# Calculated work function and surface energy for films that contain tin

The data cover 12 films that contain tin. For each one the table gives the work function and surface energy. We calculated them with PBEsol, using the unnamed plane-wave code.

| crystal | crystal structure | film | work function (eV) | surface energy (J/m²) |
|---|---|---|---|---|
| AuSnAs(100) | C2 | 10.0 Å | 4.88 | 0.44 |
| Fe3Sn(110) | Fm-3m | 4.2 Å | 4.65 | 1.63 |
| CuAg2Sn(100) | P2_1/m | 4.9 Å | 4.54 | 0.79 |
| CoCuSn2(10-10) | P-3m1 | 3.4 Å | 4.54 | 1.21 |
| Ni3Ag2Sn2(010) | Cm | 6.0 Å | 4.52 | 1.22 |
| BeSnSb2(110) | I-42d | 19.2 Å | 4.50 | 0.72 |
| CuAgSn(001) | I4/mmm | 6.6 Å | 4.49 | 0.85 |
| Ti3Sn(10-10) | P6_3/mmc | 5.1 Å | 4.43 | 1.72 |
| FeSn(10-10) | P6/mmm | 12.0 Å | 4.36 | 1.35 |
| RuSn2(100) | I4/mcm | 9.5 Å | 4.34 | 1.31 |
| Mg2PtSn(11-20) | P6_3/mmc | 11.5 Å | 4.13 | 0.92 |
| AuSn4(010) | Ccce | 11.7 Å | 4.08 | 0.47 |

The largest work function belongs to AuSnAs(100) (4.88 eV). The smallest work function belongs to AuSn4(010) (4.08 eV). In this table, the work function says little about the surface energy.